Listed below are the effective electron mass and ionisation energy of 13 sheets that contain tellurium. None of the values is taken from experiment: each was calculated with PBE+D3(BJ), with VASP 6.6.1 used for the runs.

| crystal | form | electron mass (mₑ) | ionisation energy (eV) |
|---|---|---|---|
| GaTe | 4 layers | 0.26 | 4.60 |
| Sb2Te3 | 2 layers | 0.09 | 4.60 |
| As2Te3 | 3 layers | 0.07 | 4.70 |
| WTeS | single layer | 0.61 | 4.77 |
| MoTeSe | single layer | 0.62 | 4.98 |
| CuTe2Cl | single layer | 1.58 | 5.00 |
| Sb2Te2S | single layer | 0.12 | 5.01 |
| BiSb3Te3Se3 | single layer | 0.11 | 5.03 |
| MoTe4Br | single layer | 0.39 | 5.11 |
| Bi2Sb2Te5Se | single layer | 0.10 | 5.13 |
| InSbTe2Se | 2 layers | 0.29 | 5.23 |
| Sb2TeSe2 | single layer | 0.11 | 5.43 |
| Mo2TeS3 | 2 layers | 0.64 | 5.85 |

The largest effective electron mass in the table is found for CuTe2Cl, at 1.58 mₑ, and the smallest effective electron mass for As2Te3, at 0.07 mₑ. No clear relation between the effective electron mass and the ionisation energy can be seen in this table.